Computed change in volume per atom and distance to the site's neighbours of point defects in crystals that contain molybdenum

We calculate the change in volume per atom and distance to the site's neighbours of 11 point defects in crystals that contain molybdenum with EAM in LAMMPS and collect the values in the table below.

```
crystal  crystal structure                                            defect  change in volume (%)  mean distance to neighbours (Å)
PtMo3                Pm-3n                        Co-doped, cell of 32 atoms                −0.607                           2.7933
TaW3Mo2                 Cm                                          16.7% Zr                 0.433                           2.7786
W5Mo                  Cmmm                                            20% Ta                 1.865                           2.7795
W7Mo                  Pm-3                                          12.5% Pb                 1.032                           2.9421
WMo2                  C2/m                        Pb-doped, cell of 36 atoms                 2.211                           2.8454
TaMo                  Cmmm                         W-doped, cell of 32 atoms                −0.329                           2.7871
Ti2Mo5                Fmmm                                            20% Ta                 2.010                           2.7984
NiMo                P4/mmm  6.25% W, +1.6% biaxial strain in the (001) plane                −0.184                           2.6598
ZrMo2          cubic Laves                        Ti-doped, cell of 24 atoms                −0.481                           3.1625
Mo                     bcc                                          1.85% Pb                 1.442                           2.8320
WMo              CsCl type                                          6.25% Pb                 2.517                           2.8659
```

The change in volume per atom ranges from −0.607 % for Co-doped PtMo3 to 2.517 % for WMo with 6.25% Pb. Sorting by the distance to the site's neighbours leaves the change in volume per atom without any clear pattern. W-doped TaMo and Ti2Mo5 with 20% Ta match closely in distance to the site's neighbours, 2.7871 Å against 2.7984 Å, but not in change in volume per atom, −0.329 % against 2.010 %.